Properties of crystals that contain sulfur: volume per atom and density

The following entries cover 10 crystals that contain sulfur. Their volume per atom and density are calculated values, obtained with PET-OMAD-S in UPET 0.3.1. The column of mean atomic mass is fixed by the formula of each crystal and is not a computed result.

\begin{tabular}{lrrr}
\hline
crystal & volume per atom (Å³) & mean atomic mass (u) & density (g/cm³) \\
\hline
Cd4TeSeS2 (Cmmm) & 22.29 & 90 & 6.708 \\
PtSO (Cmmm) & 14.17 & 81 & 9.499 \\
Mg2ZnCd4S7 (R-3m) & 18.49 & 56 & 5.054 \\
LiSbS3 (R3c) & 19.88 & 45 & 3.756 \\
SnPbSeS (P4/mmm) & 26.08 & 109 & 6.955 \\
InS (rock salt) & 21.97 & 73 & 5.552 \\
CaCrS4 (I4\_1/amd) & 23.57 & 37 & 2.587 \\
VGaS4 (Cmcm) & 20.44 & 41 & 3.370 \\
ScTlS2 (P6\_3/mmc) & 22.15 & 78 & 5.874 \\
Hg8Se3S5 (P3m1) & 26.60 & 125 & 7.812 \\
\hline
\end{tabular}

There is a general tendency for the density to be higher in crystals with a higher mean atomic mass. Compared with PtSO, SnPbSeS has the higher mean atomic mass (109 u against 81 u) and yet the lower density (6.955 g/cm³ against 9.499 g/cm³). Density equals mean atomic mass divided by volume per atom. For SnPbSeS the volume per atom is 26.08 Å³, against 14.17 Å³ for PtSO, and this is enough to make SnPbSeS the less dense crystal even though its atoms are heavier. No crystal in the table exceeds the density of PtSO, which is 9.499 g/cm³, and none falls below that of CaCrS4, which is 2.587 g/cm³. Crystals that contain selenium, 3 in number, show a mean density of 7.158 g/cm³, compared with 5.099 g/cm³ for the rest.